Below are calculated Drude plasma energy and Young's modulus for 8 crystals of space group R-3m. Method: PBEsol, program: VASP.

```
crystal	Drude plasma energy (eV)	Young's modulus (GPa)
Hf2Al3Rh	3.8	228
Mg2Ni3N	4.2	148
TaNiSi4	4.9	191
Li3Ga2	5.7	85
HfNbB2	6.0	313
HfTaC2	6.3	533
CuPt	7.1	238
MgAg	8.3	59
```

The Young's modulus runs from 59 GPa for MgAg up to 533 GPa for HfTaC2. Drude plasma energy and Young's modulus show no clear connection in this set of crystals.